For 9 crystals of space group P-6m2, we calculated the maximum atomic spin moments with LDA, using GPAW. The results are collected in the table below. All structures were taken from an earlier relaxation with PBE+D3(BJ). The mean atomic mass is not produced by the calculations but is fixed by the formula.

```
crystal    max. spin moment of an atom (μB)  mean atomic mass (u)
VBiTe4                                0.565                   128
VAlTe4                                0.702                    98
VW2MoSe8                              0.452                    96
TiReSe4                               0.000                    92
VW3Se4S4                              0.031                    87
TiTeS                                 0.000                    69
NbReMo2S8                             0.000                    61
V2SeS3                                0.512                    46
NbMnS4                                1.116                    46
```

We find no clear relation between the maximum atomic spin moment and the mean atomic mass in this table.